The defect formation energy and maximum shift of a host atom below were calculated for 16 germanium vacancies with PET-OMat-S, using UPET.

| crystal | crystal structure | defect | defect formation energy (eV) | max. shift of a host atom (Å) |
|---|---|---|---|---|
| ZnCdGe2O6 | R3 | Ge vacancy (site 2 of 2), cell of 39 atoms | 9.222 | 0.6 |
| Si2GeN4 | P2_1/m | Ge vacancy, cell of 27 atoms | 8.769 | 0.2 |
| Si3Ge3N8 | C2 | Ge vacancy (site 1 of 2), cell of 27 atoms | 7.777 | 0.2 |
| Si2Ge3 | R-3m | Ge vacancy (next to 4 Si), cell of 29 atoms | 3.439 | 0.6 |
| Si5Ge3 | Cmm2 | Ge vacancy (next to 1 Ge and 3 Si), cell of 31 atoms | 3.224 | 0.5 |
| Si13Ge3 | R3m | Ge vacancy (site 3 of 3), cell of 31 atoms | 3.167 | 0.5 |
| Ni6SiGe | P4/mmm | Ge vacancy, cell of 31 atoms | 2.882 | 0.0 |
| Hf2Ge | I4/mcm | Ge vacancy, −2% biaxial strain in the (001) plane, cell of 23 atoms | 2.758 | 0.0 |
| SiGe3 | P3m1 | Ge vacancy (next to 3 Ge and 1 Si), cell of 35 atoms | 2.618 | 0.4 |
| Si3Ge7 | R3m | Ge vacancy (site 1 of 7), cell of 39 atoms | 2.614 | 2.1 |
| Si3GeSnC3 | Cm | Ge vacancy, cell of 31 atoms | 1.689 | 0.3 |
| WMoSi3Ge | Amm2 | Ge vacancy, cell of 35 atoms | 1.462 | 0.1 |
| Ge7C | P-43m | Ge vacancy (next to 4 Ge), cell of 31 atoms | 1.449 | 0.5 |
| Ge7Te4SeS2 | Cm | Ge vacancy (site 3 of 7), cell of 41 atoms | 0.293 | 0.3 |
| Ge4SnC | P3m1 | Ge vacancy (next to 4 Ge), cell of 23 atoms | -0.101 | 1.9 |
| Si2GeC | R3m | Ge vacancy (site 2 of 2), cell of 31 atoms | -0.418 | 0.6 |

The maximum shift of a host atom says little about the defect formation energy in this set of crystals. The highest defect formation energy belongs to the Ge vacancy in ZnCdGe2O6 at 9.222 eV, the lowest defect formation energy to the Ge vacancy in Si2GeC at -0.418 eV. Averaged over the 4 crystals that contain carbon, the defect formation energy is 0.655 eV. For the others it is 4.019 eV. All defects are neutral. Their energies refer to atoms exchanged with the pure elements.